This table holds mean nearest-neighbour distance, work function and density of states near the Fermi level of 18 films that contain gold, each computed with PBEsol using the unnamed plane-wave code.

```json
[
  {"crystal": "Li2AuP(0001)", "crystal structure": "P6_3/mmc", "film": "7.7 Å", "mean nearest-neighbour distance (Å)": 2.492, "work function (eV)": 1.77, "DOS within 0.2 eV of the Fermi level (states/eV per atom)": 0.10},
  {"crystal": "RbIn2Au4(101)", "crystal structure": "I4/mcm", "film": "9.1 Å", "mean nearest-neighbour distance (Å)": 2.813, "work function (eV)": 3.40, "DOS within 0.2 eV of the Fermi level (states/eV per atom)": 0.37},
  {"crystal": "Tl2Au(101)", "crystal structure": "I4/mcm", "film": "11.1 Å", "mean nearest-neighbour distance (Å)": 2.897, "work function (eV)": 3.81, "DOS within 0.2 eV of the Fermi level (states/eV per atom)": 0.37},
  {"crystal": "Zr4AgAu(110)", "crystal structure": "P4/mmm", "film": "9.2 Å", "mean nearest-neighbour distance (Å)": 2.894, "work function (eV)": 3.83, "DOS within 0.2 eV of the Fermi level (states/eV per atom)": 1.40},
  {"crystal": "Zn5Au(10-10)", "crystal structure": "P-62m", "film": "16.5 Å", "mean nearest-neighbour distance (Å)": 2.633, "work function (eV)": 3.86, "DOS within 0.2 eV of the Fermi level (states/eV per atom)": 0.21},
  {"crystal": "Hf2Au(110)", "crystal structure": "I4/mmm", "film": "11.3 Å", "mean nearest-neighbour distance (Å)": 2.865, "work function (eV)": 3.92, "DOS within 0.2 eV of the Fermi level (states/eV per atom)": 1.10},
  {"crystal": "In3Ag5Au(110)", "crystal structure": "–", "film": "12 Å, In at the surface", "mean nearest-neighbour distance (Å)": 2.869, "work function (eV)": 3.93, "DOS within 0.2 eV of the Fermi level (states/eV per atom)": 0.37},
  {"crystal": "AuSn2Sb2(010)", "crystal structure": "Aea2", "film": "13.1 Å", "mean nearest-neighbour distance (Å)": 2.754, "work function (eV)": 4.23, "DOS within 0.2 eV of the Fermi level (states/eV per atom)": 0.43},
  {"crystal": "AuSn(10-10)", "crystal structure": "NiAs type", "film": "15.0 Å", "mean nearest-neighbour distance (Å)": 2.792, "work function (eV)": 4.25, "DOS within 0.2 eV of the Fermi level (states/eV per atom)": 0.42},
  {"crystal": "CoCu2Au3Sn6(10-10)", "crystal structure": "P-3m1", "film": "10.8 Å", "mean nearest-neighbour distance (Å)": 2.611, "work function (eV)": 4.33, "DOS within 0.2 eV of the Fermi level (states/eV per atom)": 0.54},
  {"crystal": "CuAuSn2(11-20)", "crystal structure": "P-6m2", "film": "8.5 Å", "mean nearest-neighbour distance (Å)": 2.616, "work function (eV)": 4.51, "DOS within 0.2 eV of the Fermi level (states/eV per atom)": 0.38},
  {"crystal": "Zn3Ga3CuAu2(10-10)", "crystal structure": "–", "film": "12 Å, Cu at the surface", "mean nearest-neighbour distance (Å)": 2.555, "work function (eV)": 4.57, "DOS within 0.2 eV of the Fermi level (states/eV per atom)": 0.38},
  {"crystal": "In2CuAu3(110)", "crystal structure": "P4mm", "film": "10.0 Å", "mean nearest-neighbour distance (Å)": 2.776, "work function (eV)": 4.67, "DOS within 0.2 eV of the Fermi level (states/eV per atom)": 0.34},
  {"crystal": "ZnGaAu(10-10)", "crystal structure": "P-62m", "film": "18.8 Å", "mean nearest-neighbour distance (Å)": 2.636, "work function (eV)": 4.70, "DOS within 0.2 eV of the Fermi level (states/eV per atom)": 0.34},
  {"crystal": "BeAu(001)", "crystal structure": "P2_13", "film": "7.0 Å", "mean nearest-neighbour distance (Å)": 2.364, "work function (eV)": 4.92, "DOS within 0.2 eV of the Fermi level (states/eV per atom)": 0.31},
  {"crystal": "AgAu5(110)", "crystal structure": "C2/m", "film": "8.2 Å", "mean nearest-neighbour distance (Å)": 2.763, "work function (eV)": 4.93, "DOS within 0.2 eV of the Fermi level (states/eV per atom)": 0.31},
  {"crystal": "Ag3Au2(111)", "crystal structure": "–", "film": "12 Å, Au at the surface", "mean nearest-neighbour distance (Å)": 2.863, "work function (eV)": 5.09, "DOS within 0.2 eV of the Fermi level (states/eV per atom)": 0.29},
  {"crystal": "Ni3Au2(10-11)", "crystal structure": "R-3m", "film": "7.0 Å", "mean nearest-neighbour distance (Å)": 2.463, "work function (eV)": 5.13, "DOS within 0.2 eV of the Fermi level (states/eV per atom)": 1.39}
]
```

In this set, the density of states near the Fermi level does not follow the mean nearest-neighbour distance in any clear way. A similar mean nearest-neighbour distance does not ensure a similar density of states near the Fermi level: Hf2Au(110) and Ag3Au2(111) have 2.865 Å and 2.863 Å, yet 1.10 states/eV per atom and 0.29 states/eV per atom. The density of states near the Fermi level ranges from 0.10 states/eV per atom for Li2AuP(0001) to 1.40 states/eV per atom for Zr4AgAu(110).